The table gives density and formation energy of 10 crystals that contain zinc. These are calculated values, obtained with PBE+D3 in SIESTA. Unlike the other columns, mean atomic mass is not a calculated value. It is set by the formula.

\begin{tabular}{lrrrr}
\hline
crystal & structure & density (g/cm³) & mean atomic mass (u) & formation energy (eV/atom) \\
\hline
HgZnTe2 & P3m1 & 6.7 & 130.29 & -0.21 \\
ZnHg4Se5 & I-4m2 & 7.3 & 126.26 & -0.30 \\
ZnHg4S5 & I-4m2 & 6.9 & 102.80 & -0.37 \\
ZnTe & wurtzite & 5.5 & 96.49 & -0.30 \\
ZnCdTeSe & R3m & 5.5 & 96.09 & -0.45 \\
Zn5Te4Se & R3m & 5.4 & 91.63 & -0.35 \\
ZnSnO3 & C2/m & 6.1 & 46.42 & -1.56 \\
MgZnSn2O6 & R3 & 5.9 & 42.31 & -1.86 \\
Mg3Zn4O7 & R3m & 4.3 & 31.89 & -2.01 \\
Mg5ZnO6 & P4/mmm & 4.1 & 23.57 & -2.72 \\
\hline
\end{tabular}

Crystals with a higher density mostly have a higher mean atomic mass as well. The trend fails for ZnSnO3 and ZnTe. Of the two, ZnSnO3 has the higher density, at 6.1 g/cm³ against 5.5 g/cm³. Yet its mean atomic mass of 46.42 u is lower than the 96.49 u of ZnTe.

ZnTe is less dense than ZnSnO3 although its atoms are heavier. The reason is volume: 29.34 Å³ per atom for ZnTe, against 12.72 Å³ for ZnSnO3. Density is mean atomic mass over volume per atom. Mean density: 7.0 g/cm³ for the 3 crystals that contain mercury, 5.3 g/cm³ for the rest. The density of ZnHg4Se5 is the highest in the set (7.3 g/cm³). The density of Mg5ZnO6 is the lowest (4.1 g/cm³).